Calculated distance to the site's neighbours, density of states near the Fermi level and change in volume per atom for point defects in crystals that contain silicon

The table below lists distance to the site's neighbours, density of states near the Fermi level and change in volume per atom for 9 point defects in crystals that contain silicon. All values were calculated with PBE in GPAW.

```
crystal,crystal structure,defect,mean distance to neighbours (Å),DOS within 0.4 eV of the Fermi level (states/eV per atom),change in volume (%)
NbMoSi2Ge2,Pm,12.5% In,2.861,0.425,2.0
TiSi2,Fddd,25% Hf,2.760,0.352,3.9
WMoSi2Ge2,P4mm,"Nb-doped, cell of 24 atoms",2.701,0.242,0.9
WSi2,I4/mmm,"Ta-doped, cell of 27 atoms",2.650,0.182,0.8
Si2Ge3Sn,P3m1,"Ta-doped, cell of 24 atoms",2.530,0.184,-1.6
SiGe5C2,P-42m,"Al-doped, cell of 32 atoms",2.404,0.183,0.0
Si2Ge2C,R3m,"Al-doped, cell of 30 atoms",2.398,0.177,-0.5
Si2GeC,R3m,"3.85% Al, +0.5% biaxial strain in the (0001) plane",2.188,0.192,0.3
TaSi3Ge2C2,Pm,25% B,1.952,0.286,7.1
```

In most cases, a larger change in volume per atom goes with a higher density of states near the Fermi level. An exception: Ta-doped WSi2 has a larger change in volume per atom than Ta-doped Si2Ge3Sn (0.8 %, −1.6 %), but a lower density of states near the Fermi level (0.182 states/eV per atom, 0.184 states/eV per atom). TaSi3Ge2C2 with 25% B has the largest change in volume per atom in the table, at 7.1 %. Ta-doped Si2Ge3Sn has the smallest, at −1.6 %.